Computed densities of states near the Fermi level in crystals of three elements

Below are 11 crystals of three elements. Their densities of states near the Fermi level come from MS2 calculations run in VASP 6.6.1. These values rest on structures relaxed earlier with PBEsol. The column for mean atomic mass is taken from the formula alone.

| crystal | structure | DOS within 0.2 eV of the Fermi level (states/eV per atom) | mean atomic mass (u) |
|---|---|---|---|
| Co2PdSi6 | P-3m1 | 0.25 | 43.64 |
| Zn3Te2S | I4/mmm | 0.22 | 80.57 |
| GaPt2Sb | Pmn2_1 | 0.25 | 145.41 |
| Fe6CoPt | P4/mmm | 0.44 | 73.64 |
| TiAl2Pt | Pmn2_1 | 0.65 | 74.23 |
| Cu4BiAs | P4mm | 0.32 | 89.68 |
| GeSn2C2 | R3m | 0.23 | 66.81 |
| SrAg2As2 | P4/nmm | 0.30 | 90.64 |
| CoAg2Sn | P4/nmm | 0.35 | 98.35 |
| Hg2AsI | R-3m | 0.41 | 150.75 |
| ZrWC | Ima2 | 0.44 | 95.69 |

The density of states near the Fermi level is highest for TiAl2Pt (0.65 states/eV per atom) and lowest for Zn3Te2S (0.22 states/eV per atom). Sorted by mean atomic mass, the crystals show no clear pattern in their densities of states near the Fermi level.